## Minimum direct gap and density of crystals that contain selenium

The table lists the minimum direct gap and density of 8 crystals that contain selenium, calculated with r2SCAN+rVV10 in the unnamed plane-wave code. Mean atomic mass comes from the formula, not from the calculations.

```
crystal             mean atomic mass (u)  minimum direct gap (eV)  density (g/cm³)
NaCuSe (P4/nmm)                       55                    0.578             4.99
Ga2SeS (P-6m2)                        63                    1.649             4.50
Cu2GeSe2S (Cmc2_1)                    65                    0.336             5.36
MoSeS (P3m1)                          69                    0.825             5.93
PtSn2Se3S3 (Cm)                       85                    1.448             6.09
W4SeS7 (P3m1)                         87                    1.396             7.81
Cd2Hg2SeS3 (R3m)                     100                    0.283             6.37
Sn4Te2SeS (Pm)                       105                    0.853             5.94
```

The density ranges from 4.50 g/cm³ for Ga2SeS to 7.81 g/cm³ for W4SeS7. Crystals with a higher density mostly have a higher mean atomic mass. One exception: W4SeS7 has a higher density than Sn4Te2SeS (7.81 g/cm³ against 5.94 g/cm³), while its mean atomic mass is lower (87 u against 105 u). Despite heavier atoms, Sn4Te2SeS has the lower density. Each atom occupies 29.39 Å³ against 18.42 Å³ for W4SeS7, and since density is mean atomic mass over volume per atom, the larger volume explains the result.